**Tabulated band gaps of crystals that contain hafnium**

Calculations with SCAN, carried out in VASP, provide the band gaps of the 10 crystals that contain hafnium listed below. Structural relaxation was carried out in advance with r2SCAN+D3(BJ), not with the method used for the values reported here. The values of mean atomic mass were taken from the formulas and are not outputs of the calculations.

| crystal | structure | band gap (eV) | mean atomic mass (u) |
|---|---|---|---|
| ZrHf2TiSe6S2 | Cm | 0.21 | 86.17 |
| ZrHf2TiBr4N4 | Fmm2 | 1.74 | 72.64 |
| HfTeS | C2/m | 0.00 | 112.72 |
| HfPtTe4 | P2/m | 0.00 | 147.33 |
| HfSnTe2Se2 | Pm | 0.00 | 118.39 |
| HfSeS | C2/m | 1.01 | 96.51 |
| ZrHfTi2Te8 | P2/m | 0.00 | 115.52 |
| ZrHfBr8 | P2 | 3.16 | 90.89 |
| HfBr4 | P2/c | 3.49 | 99.62 |
| Hf2TeSeS2 | P-1 | 0.55 | 104.61 |

The band gap tends to decrease as the mean atomic mass increases. Crystals whose mean atomic mass is higher mostly show a smaller band gap. The tendency is not followed by HfBr4 and ZrHf2TiSe6S2. Here HfBr4 has the higher mean atomic mass, 99.62 u compared with 86.17 u, while its band gap of 3.49 eV is larger than the value of 0.21 eV for ZrHf2TiSe6S2.